# Aluminium-doped crystals that contain antimony: calculated substitution energy, change in volume per atom and distance to the site's neighbours

Calculated values of the substitution energy, change in volume per atom and distance to the site's neighbours are presented for 7 aluminium-doped crystals that contain antimony. The calculations were carried out with MACE 0.3.16 at the MACE-MPA-0 level.

\begin{tabular}{lrrrrr}
\hline
crystal & crystal structure & defect & substitution energy (eV) & change in volume (\%) & mean distance to neighbours (Å) \\
\hline
ZnSb2O4 & P4\_2/mbc & Al-doped, cell of 28 atoms & -3.57 & -1.243 & 1.962 \\
In4SbAsP2 & R3m & Al-doped, cell of 32 atoms & -0.32 & -1.616 & 2.540 \\
ZnSnSb2 & I-42d & Al-doped, cell of 32 atoms & -0.21 & -0.961 & 2.709 \\
Ga2SbAs & P-4m2 & Al-doped, cell of 32 atoms & -0.15 & -0.103 & 2.578 \\
InSb & zinc blende & Al-doped, cell of 32 atoms & -0.09 & -1.277 & 2.702 \\
Ag6SnSb & Pmm2 & Al-doped, cell of 32 atoms & 0.04 & -1.439 & 2.938 \\
Pt2Bi3Sb & R-3 & Al-doped, cell of 24 atoms & 0.39 & -0.930 & 2.731 \\
\hline
\end{tabular}

Al-doped Pt2Bi3Sb shows the highest substitution energy of the set (0.39 eV). At the other end lies Al-doped ZnSb2O4, with -3.57 eV. In broad terms, the distance to the site's neighbours tends to be larger where the substitution energy is higher. Comparing Al-doped Ga2SbAs with Al-doped ZnSnSb2 illustrates a departure from the trend. With a substitution energy of -0.15 eV against -0.21 eV, Al-doped Ga2SbAs might be expected to follow the pattern, yet its distance to the site's neighbours of 2.578 Å is smaller than the 2.709 Å found for Al-doped ZnSnSb2.